The substitution energy and density of states near the Fermi level shown for the following 9 point defects in crystals that contain selenium were obtained by calculation, with PBEsol as the method and VASP 6.6.1 as the code.

| crystal | crystal structure | defect | substitution energy (eV) | DOS within 0.4 eV of the Fermi level (states/eV per atom) |
|---|---|---|---|---|
| CuSe2 | Pa-3 | Co-doped, cell of 24 atoms | -0.90 | 0.53 |
| Cu3Se2 | Cmm2 | I-doped, cell of 30 atoms | 0.29 | 0.45 |
| Ni4As3Se5 | R3 | Mg-doped, cell of 24 atoms | 0.18 | 0.46 |
| Bi2Se | I4_1/amd | C-doped, cell of 24 atoms | 3.96 | 0.38 |
| Cr2CuSe4 | spinel | Ga-doped, cell of 28 atoms | -0.49 | 0.29 |
| Cu3SbSe4 | I-42m | Pd-doped, cell of 32 atoms | 0.32 | 0.43 |
| Rh3Pb2Se2 | R-3m | Al-doped, cell of 28 atoms | -0.48 | 0.46 |
| PtTeSe | P3m1 | Sb-doped, cell of 27 atoms | -0.13 | 0.30 |
| CuRh2Se4 | spinel | Ti-doped, cell of 28 atoms | -2.41 | 0.38 |

Among these crystals, Co-doped CuSe2 has the highest density of states near the Fermi level (0.53 states/eV per atom) and Ga-doped Cr2CuSe4 the lowest (0.29 states/eV per atom). The density of states near the Fermi level does not follow the substitution energy in any clear way across this set.